# Data for crystals of space group Cm: effective hole mass and band gap

The following table contains calculated values of the effective hole mass and band gap for 10 crystals of space group Cm. The calculations were carried out in GPAW 26.7.0 with PW91. The structures used here were obtained beforehand by relaxation with PBE.

```
crystal        hole mass (mₑ)  band gap (eV)
Zn2CdHgTe4               0.11           0.32
Cd2TeS                   0.17           0.41
ZnCd3Se4                 0.19           0.58
ZnBe2Cd4HgSe8            0.22           0.65
Zn6TeSO4                 2.18           0.92
Si2GeSn3C6               0.36           1.07
Al4AsP3                  0.32           1.51
AlGa2InO6                5.52           1.67
ScAl2GaN4                2.21           2.96
Na2LiC3N3O3              2.56           4.59
```

A larger effective hole mass tends to go with a larger band gap in this table. This does not hold for Zn6TeSO4 and Al4AsP3. The effective hole mass of Zn6TeSO4 is larger (2.18 mₑ against 0.32 mₑ), but its band gap is smaller (0.92 eV against 1.51 eV). The 4 crystals that contain cadmium have a mean band gap of 0.49 eV, the others one of 2.12 eV.